Table of elastic constant C11 and transverse speed of sound for crystals of three elements

This section collects elastic constant C11 and transverse speed of sound for 12 crystals of three elements. All values are my own PET-OMAD-S results from UPET 0.3.1.

```
crystal	structure	C11 (GPa)	transverse speed of sound (km/s)
HfGeS	P4/nmm	214.7	2.849
KLaS2	R-3m	64.3	2.333
ScAsO4	I4_1/amd	240.8	4.012
ZnHgS2	P6_3mc	91.0	1.922
Li2GaRh	F-43m	112.3	2.486
TaCu3Se4	P-43m	73.3	1.815
TaNbN2	P-6	458.7	3.810
Na3BiSe4	I-43m	34.5	1.216
Al2NiRu	Heusler	262.9	3.551
Sr5Br8Cl2	P4/n	54.7	1.825
Sc2InN3	P-3m1	385.1	4.416
Mg3ZnSe4	R-3m	115.4	2.801
```

At the top end of transverse speed of sound is Sc2InN3 with 4.416 km/s. At the bottom end is Na3BiSe4 with 1.216 km/s. I see a general tendency for elastic constant C11 and transverse speed of sound to increase together. ZnHgS2 and KLaS2 go against this: ZnHgS2 has the higher elastic constant C11 of the two (91.0 GPa against 64.3 GPa), yet its transverse speed of sound is lower (1.922 km/s against 2.333 km/s). Mean transverse speed of sound: 1.944 km/s for the 3 crystals that contain selenium, 3.023 km/s for the rest.